Crystals of space group P6_3/mcm, density, formation energy and volume per atom

Calculated values, r2SCAN in VASP: density, formation energy and volume per atom for 13 crystals of space group P6_3/mcm, one row per crystal. I took the mean atomic mass from the formula, not from the calculations.

| crystal | density (g/cm³) | formation energy (eV/atom) | mean atomic mass (u) | volume per atom (Å³) |
|---|---|---|---|---|
| In2CO3 | 5.071 | -1.05 | 48.3 | 15.808 |
| La5In3 | 6.167 | -0.49 | 129.9 | 34.970 |
| Zr5Bi4 | 9.963 | -0.40 | 143.6 | 23.928 |
| Li2CS3 | 2.116 | -0.64 | 20.3 | 15.963 |
| Y5Ga3 | 5.141 | -0.60 | 81.7 | 26.393 |
| Ba3N | 3.859 | -0.48 | 106.5 | 45.821 |
| Tl2CO3 | 7.793 | -1.18 | 78.1 | 16.648 |
| Zr5GaSn3 | 7.587 | -0.73 | 98.0 | 21.447 |
| Nb5P6 | 5.772 | -0.76 | 59.1 | 17.010 |
| Zr3Ti2Si3 | 5.376 | -0.90 | 56.7 | 17.515 |
| Nb5As6 | 7.313 | -0.49 | 83.1 | 18.868 |
| Cs2CO3 | 4.386 | -1.81 | 54.3 | 20.557 |
| Zr5AuSn3 | 8.524 | -0.66 | 112.1 | 21.845 |

- Of all rows, Zr5Bi4 shows the highest density, at 9.963 g/cm³. The lowest density belongs to Li2CS3, at 2.116 g/cm³.
- The mean atomic mass and the density tend to rise together in this table, although a few rows break the pattern.
- Compare Ba3N and Nb5P6. The mean atomic mass of Ba3N is higher (106.5 u against 59.1 u), and still its density is lower (3.859 g/cm³ against 5.772 g/cm³).
- Although the atoms of Ba3N are heavier than those of Nb5P6, it comes out less dense, because each atom occupies 45.821 Å³ while in Nb5P6 it is 17.010 Å³.